Here we report the bulk modulus, mean nearest-neighbour distance and longitudinal speed of sound for 10 crystals of space group Pm-3m, all calculated with PET-OMAD-S using UPET.

| crystal | bulk modulus (GPa) | mean nearest-neighbour distance (Å) | longitudinal speed of sound (km/s) |
|---|---|---|---|
| Rb4IBr3 | 13.25 | 3.4876 | 2.51 |
| RbNa3Br4 | 19.07 | 3.1370 | 3.17 |
| KAg3Br4 | 42.04 | 2.9296 | 3.16 |
| La4PS3 | 94.72 | 2.9285 | 4.90 |
| Na8Se3S | 26.30 | 2.8778 | 4.30 |
| Na4Br3F | 25.25 | 2.8693 | 3.79 |
| K4H3F | 16.50 | 2.7534 | 4.26 |
| Cd8Cu3Pt | 75.34 | 2.6814 | 3.28 |
| KNa3H4 | 18.64 | 2.5291 | 5.20 |
| Mg3CdO4 | 153.20 | 2.1981 | 7.46 |

A higher longitudinal speed of sound generally goes with a smaller mean nearest-neighbour distance in this table. Compare La4PS3 with Cd8Cu3Pt: La4PS3 has a higher longitudinal speed of sound (4.90 km/s against 3.28 km/s), and still its mean nearest-neighbour distance is larger (2.9285 Å against 2.6814 Å). The table's largest mean nearest-neighbour distance belongs to Rb4IBr3 (3.4876 Å), its smallest to Mg3CdO4 (2.1981 Å).